Table of calculated volume per atom and density for crystals that contain aluminium

For 20 crystals that contain aluminium, the volume per atom and density were calculated with GFN1-xTB using tblite 0.8.0. The results are collected in the following table. The mean atomic mass requires no calculation of the crystal, as it is fixed by the chemical formula.

```
crystal	structure	mean atomic mass (u)	volume per atom (Å³)	density (g/cm³)
Al4GaInP6	P3m1	39.9	22.360	2.96
AlB3N4	R3m	14.4	7.225	3.32
AlInAsP	P-4m2	61.9	23.912	4.30
AlP	P4_2/mnm	29.0	22.540	2.13
Al2GaInP4	Cm	45.3	22.717	3.31
AlB6As3N4	Cm	26.6	9.534	4.64
Al8GaInP10	Pm	35.5	22.109	2.67
AlGa3InAs5	R3m	72.6	23.759	5.07
Al4As2PN	Cm	37.8	18.852	3.33
Al3InBP5	Cm	36.1	20.313	2.95
AlGa3In4P8	P3m1	59.0	23.952	4.09
Al3Ga2BAs6	P3m1	56.7	20.954	4.50
Al2AsP	Pmn2_1	40.0	21.455	3.09
AlGa4As4P	I-4m2	63.7	23.204	4.56
Al3In5P8	R3m	56.4	24.557	3.82
Al6SbAs2P3	C2	43.9	21.909	3.32
Al6SbAs3P2	Cm	47.5	21.970	3.59
AlGa4SbAs2P2	Cm	63.9	23.714	4.48
Al3Ga4As7	Cm	63.2	22.978	4.56
AlB5N6	P31m	13.8	6.738	3.39
```

A higher mean atomic mass mostly goes together with a larger volume per atom in this table. Not every pair follows the trend, however. Al3Ga2BAs6 has a higher mean atomic mass than AlP, with 56.7 u compared with 29.0 u, but its volume per atom of 20.954 Å³ is smaller than the 22.540 Å³ of AlP.

Another exception is found for AlGa4As4P and Al3In5P8. Although AlGa4As4P has the higher mean atomic mass, at 63.7 u against 56.4 u, its volume per atom of 23.204 Å³ is smaller than the 24.557 Å³ obtained for Al3In5P8. No crystal in the table exceeds the volume per atom of Al3In5P8, which is 24.557 Å³, and none falls below that of AlB5N6, which is 6.738 Å³. Among the crystals in the table, 4 contain nitrogen. Their mean volume per atom is 10.587 Å³, while that of the rest is 22.650 Å³.